# Calculated lattice parameter a, density of states near the Fermi level, Fermi velocity and density of crystals with the rock-salt structure

The lattice parameter a, density of states near the Fermi level, Fermi velocity and density of 9 crystals with the rock-salt structure were calculated with rev-vdW-DF2 by means of VASP. The values are reported in the table below.

```
crystal   a (Å)  DOS within 0.2 eV of the Fermi level (states/eV per atom)  mean Fermi velocity (×10⁵ m/s)  density (g/cm³)
FeTe     5.4009                                                       2.33                           2.097            7.734
FeSe     5.0777                                                       1.92                           2.404            6.840
ZrS      5.2092                                                       0.69                           8.001            5.793
LaS      5.8495                                                       0.58                           6.826            5.674
CdTe     6.0817                                                       0.45                           5.590            7.087
GeC      4.3750                                                       0.44                           7.037            6.713
CdSe     5.7028                                                       0.35                           3.903            6.854
ZrC      4.6960                                                       0.15                           5.596            6.622
TiC      4.3187                                                       0.15                           5.629            4.938
```

Crystals with a higher Fermi velocity tend to have a lower density. Comparison of ZrS with TiC shows a departure from this pattern. The Fermi velocity of ZrS is higher (8.001 ×10⁵ m/s compared with 5.629 ×10⁵ m/s), whereas its density is higher (5.793 g/cm³ compared with 4.938 g/cm³).